Results for crystals of three elements: mean nearest-neighbour distance and formation energy

Here are 18 crystals of three elements with their mean nearest-neighbour distance and formation energy, calculated with PBEsol using VASP 6.6.1. Only the mean atomic mass is not a result of the calculations, since it follows from the formula.

| crystal | structure | mean nearest-neighbour distance (Å) | mean atomic mass (u) | formation energy (eV/atom) |
|---|---|---|---|---|
| Li4BrCl3 | P4/mmm | 2.8440 | 26.75 | -1.55 |
| SiGeO4 | P2 | 1.6613 | 27.45 | -2.28 |
| K2NiF4 | I4/mmm | 2.1729 | 30.41 | -2.34 |
| Al3InN4 | Cm | 1.9202 | 31.47 | -1.07 |
| CaNiCl5 | C2/c | 2.3062 | 39.43 | -1.27 |
| NbSbO4 | P4/mmm | 2.1672 | 46.44 | -1.97 |
| CoNiSi | Amm2 | 2.2611 | 48.57 | -0.48 |
| BaCa2P2 | Cmc2_1 | 2.9227 | 55.89 | -1.10 |
| AlCuAg | Pmmm | 2.5717 | 66.13 | 0.26 |
| CuAgS | Pnma | 2.3070 | 67.83 | -0.12 |
| Al3CuPt | I4mm | 2.6231 | 67.91 | -0.42 |
| SiGeSn | Cm | 2.4544 | 73.14 | 0.07 |
| FeSbSe3 | R3c | 2.4823 | 82.90 | -0.15 |
| CsRb3Se6 | Cm | 2.8183 | 86.31 | -0.81 |
| LiIn2Sn | Heusler | 3.1520 | 88.82 | -0.09 |
| Ta3NbSi4 | Pmm2 | 2.6479 | 93.51 | -0.37 |
| NaAg4Bi2 | R-3m | 2.9069 | 124.63 | -0.03 |
| In3Bi2Sb | Pmm2 | 3.0562 | 147.36 | -0.01 |

Where the mean atomic mass is higher, the mean nearest-neighbour distance tends to be larger too. Compare CuAgS with Li4BrCl3. The mean atomic mass of CuAgS is higher (67.83 u against 26.75 u), and still its mean nearest-neighbour distance of 2.3070 Å is smaller than that of Li4BrCl3, which is 2.8440 Å.